Calculated band gaps for crystals that contain oxygen

Calculations with HSE06 in Quantum ESPRESSO give the band gaps shown here. The set holds 19 crystals that contain oxygen. Before these calculations, the crystal structures had been relaxed with another method, PBEsol. One column is different. The mean atomic mass comes from the formula, not from the calculations.

```
crystal    structure  mean atomic mass (u)  band gap (eV)
KLiTaNbO6         C2                 41.59           5.39
HfTiO4         F-43m                 48.39           5.59
TiSiO4          Cmmm                 23.32           2.68
CuScO2      P6_3/mmc                 35.12           3.89
YTaO4           P2/c                 55.64           5.65
NbCuO3          C2/m                 40.89           2.32
Sc2O3           R-3c                 27.58           6.00
MgO        rock salt                 20.15           6.47
BaSrZnWO6      F-43m                 57.02           3.97
KLiNb2O6          C2                 32.78           5.13
Sr2HfTiO6     P4/mmm                 49.76           3.93
Sc2O3          P-3m1                 27.58           5.18
TiSiO4            C2                 23.32           5.64
LuYO3           P3m1                 62.37           5.96
Rb2IBrO6         R3m                 47.37           4.29
Y2O3           P-3m1                 45.16           5.74
LuMgScO4        I4mm                 44.03           4.22
ScPO4       I4_1/amd                 23.32           6.72
TiO2        I4_1/amd                 26.62           3.66
```

In this table, mean atomic mass and band gap show no clear relation. Of all the crystals here, ScPO4 has the largest band gap. Its value is 6.72 eV. The smallest band gap is that of NbCuO3, 2.32 eV.

Calculations of this kind do not show whether all of these crystals can be made. Some exist only on paper.